Calculated lattice parameter a and minimum optical phonon frequency for crystals of space group P3m1 that contain phosphorus

We calculated the lattice parameter a and minimum optical phonon frequency of 6 crystals of space group P3m1 that contain phosphorus with PET-OMAD-S+D3(BJ), using UPET. The results are collected in the table.

\begin{tabular}{lrr}
\hline
crystal & a (Å) & min. optical phonon at Γ (cm⁻¹) \\
\hline
Cd2PI & 4.299 & 32.82 \\
MgCdPI & 4.289 & 31.32 \\
AlGa2As2P & 3.918 & 51.67 \\
Ga2InP3 & 3.908 & 48.48 \\
Al5InP6 & 3.879 & 43.69 \\
AlGeP & 3.874 & 65.21 \\
\hline
\end{tabular}

The lattice parameter a ranged from 3.874 Å for AlGeP to 4.299 Å for Cd2PI. The minimum optical phonon frequency and the lattice parameter a mostly moved in opposite directions: where the minimum optical phonon frequency was higher, the lattice parameter a was usually smaller. AlGa2As2P and Al5InP6 went against the tendency. The minimum optical phonon frequency was higher for AlGa2As2P (51.67 cm⁻¹) than for Al5InP6 (43.69 cm⁻¹), while the lattice parameter a of AlGa2As2P (3.918 Å) was larger than that of Al5InP6 (3.879 Å). Taking only the 3 crystals that contain aluminium gave a mean lattice parameter a of 3.890 Å. The other crystals averaged 4.165 Å.